What follows is a table of 9 films with (10-10) faces that contain oxygen, each given with its electron affinity, ionisation energy and minimum direct gap. None of these figures was measured: they come from calculations with HSE06@PBE, carried out in GPAW 26.7.0. The crystal structures used here had previously been relaxed with PBE.

| crystal | crystal structure | film | electron affinity (eV) | ionisation energy (eV) | minimum direct gap (eV) |
|---|---|---|---|---|---|
| SiO2(10-10) | P3_121 | 7.2 Å | 4.9 | 8.82 | 3.9 |
| ZnO(10-10) | wurtzite | 8.5 Å | 4.7 | 7.35 | 2.6 |
| MgZn3CdHgO6(10-10) | – | 10 Å, Hg at the surface | 4.7 | 7.30 | 2.6 |
| MgZn3Cd2O6(10-10) | – | 10 Å, Cd at the surface | 4.6 | 7.17 | 2.6 |
| NaInO2(10-10) | R-3m | 5.7 Å | 5.0 | 7.07 | 2.1 |
| MgO(10-10) | wurtzite | 11.5 Å | 2.4 | 6.76 | 4.5 |
| Zn3CdO4(10-10) | – | 11 Å, Cd at the surface | 4.5 | 6.52 | 2.0 |
| Zn4CdO5(10-10) | – | 14 Å, Cd at the surface | 4.4 | 6.47 | 2.0 |
| MgZnO2(10-10) | R-3m | 4.4 Å | 3.1 | 5.60 | 2.5 |

Read row by row, the table suggests that the electron affinity mostly follows the ionisation energy upward. The trend fails for ZnO(10-10) against NaInO2(10-10): ZnO(10-10) leads in ionisation energy (7.35 eV against 7.07 eV), but its electron affinity is smaller (4.7 eV against 5.0 eV). Of all the entries, NaInO2(10-10) shows the largest electron affinity and MgO(10-10) the smallest: 5.0 eV against 2.4 eV.